Computed values of mean nearest-neighbour distance and band gap across crystals of space group I-4m2

Calculations with RPBE in GPAW were carried out for 11 crystals of space group I-4m2. The table gives the resulting mean nearest-neighbour distance and band gap. Mean atomic masses are included for reference. They follow from the formula and are not outputs of the calculations. It should be borne in mind that these calculations do not show whether every crystal listed can be made. Some are known only as hypothetical structures.

```
crystal,mean nearest-neighbour distance (Å),mean atomic mass (u),band gap (eV)
TiSnO4,2.02,38,2.3
HfTiO4,2.01,48,2.2
AlGa2N3,1.96,35,2.0
AlGa2P3,2.41,43,1.7
Al2InSbP2,2.51,59,0.9
Al2InAs3,2.54,66,0.8
AlGa2As3,2.51,65,0.6
Al2InSb3,2.75,89,0.5
AlGa2As2N,2.30,55,0.0
AlGa2Sb2N,2.42,71,0.0
TiAlAgRu,2.69,71,0.0
```

Across the table, the mean atomic mass tends to decrease as the band gap increases, though not in every case. Not every pair follows the trend, however. Al2InAs3 has a larger band gap than AlGa2As2N, with 0.8 eV compared with 0.0 eV, but its mean atomic mass of 66 u is higher than the 55 u of AlGa2As2N. The band gap decreases monotonically in the series AlGa2N3 2.0 eV, AlGa2P3 1.7 eV, AlGa2As3 0.6 eV, where only one element varies, down a group of the periodic table.